Listed here are 7 films with (10-10) faces together with their work function and mean nearest-neighbour distance. The calculations used PBEsol as implemented in SIESTA.

```
crystal            crystal structure                               film  work function (eV)  mean nearest-neighbour distance (Å)
YSc3Pb2(10-10)                     –              9 Å, Y at the surface                 2.9                                3.011
Li2MgAu2Sn(10-10)                  –             8 Å, Mg at the surface                 3.5                                2.770
Mg2Zn3(10-10)                      –            11 Å, Mg at the surface                 3.6                                2.586
AuSn(10-10)                NiAs type                              7.5 Å                 4.2                                2.794
AlCo2Si2(10-10)                P-3m1                             10.2 Å                 4.6                                2.269
MgCd2O3(10-10)                 P-3m1                             11.2 Å                 5.0                                2.153
Ge3Sn3Br2(10-10)                   –  11 Å, H-capped, Br at the surface                 5.3                                2.511
```

Mean nearest-neighbour distance ranges from 2.153 Å for MgCd2O3(10-10) up to 3.011 Å for YSc3Pb2(10-10). As a rule, the entries with a larger work function are those with a smaller mean nearest-neighbour distance. Compare AuSn(10-10) with Li2MgAu2Sn(10-10). AuSn(10-10) has the larger work function, 4.2 eV against 3.5 eV, and still its mean nearest-neighbour distance of 2.794 Å is larger than the 2.770 Å of Li2MgAu2Sn(10-10).